## Films with (001) faces: minimum direct gap and mean nearest-neighbour distance

This table lists minimum direct gap and mean nearest-neighbour distance for 7 films with (001) faces, all calculated with vdW-DF-C09 in SIESTA.

```
crystal        crystal structure                     film  minimum direct gap (eV)  mean nearest-neighbour distance (Å)
NaClO3(001)               P2_1/m                   18.7 Å                    4.612                               1.7222
LiBeAs(001)               P4/nmm                    6.1 Å                    1.568                               2.4886
RbAg2Br3(001)                  –  10 Å, Ag at the surface                    1.603                               2.9694
RbK2Br3(001)                   –   10 Å, K at the surface                    4.558                               3.3061
RbBr(001)                      –  10 Å, Rb at the surface                    4.630                               3.3828
CsCl(001)              rock salt                   10.3 Å                    5.159                               3.3888
Cs2RbBr3(001)                  –  10 Å, Cs at the surface                    4.799                               3.4132
```

In most cases, a crystal with a larger minimum direct gap also has a larger mean nearest-neighbour distance. NaClO3(001) and RbAg2Br3(001) don't follow the trend. The minimum direct gap of NaClO3(001) is 4.612 eV, that of RbAg2Br3(001) 1.603 eV, yet NaClO3(001) has the smaller mean nearest-neighbour distance: 1.7222 Å against 2.9694 Å. The largest mean nearest-neighbour distance in the table belongs to Cs2RbBr3(001), at 3.4132 Å, and the smallest to NaClO3(001), at 1.7222 Å.